Calculated elastic constant C33, shear modulus and elastic constant C13 for crystals of space group P-4m2

For 13 crystals of space group P-4m2, the elastic constant C33, shear modulus and elastic constant C13 were calculated with PBE using SIESTA, and the results are collected in the table below.

```
crystal  C33 (GPa)  shear modulus (GPa)  C13 (GPa)
InAlSb2         66                24.41      32.45
GaAlAs2        101                40.30      45.35
MnHgS2          60                11.03      57.22
Si3Sn          119                48.75      47.22
Si3Ge          136                57.56      49.35
HgZnTe2         70                20.95      43.56
GaAlP2         121                47.99      54.11
Ga2AsP         116                46.14      49.91
GaAlSb2         75                29.52      32.61
MgHgS2          52                14.50      48.27
Li2CuS2         58                13.83      26.48
AlInP2         102                37.71      53.65
GaAlN2         256               107.64     135.53
```

Crystals with a higher shear modulus tend to have a higher elastic constant C33 as well, although the trend is not perfect. The trend does not hold everywhere. Compare MgHgS2 and MnHgS2, with a shear modulus of 14.50 GPa and 11.03 GPa respectively. Although MgHgS2 has the higher shear modulus, its elastic constant C33 of 52 GPa is lower than the 60 GPa found for MnHgS2. At the top of the range for shear modulus is GaAlN2, with 107.64 GPa. At the bottom is MnHgS2, with 11.03 GPa.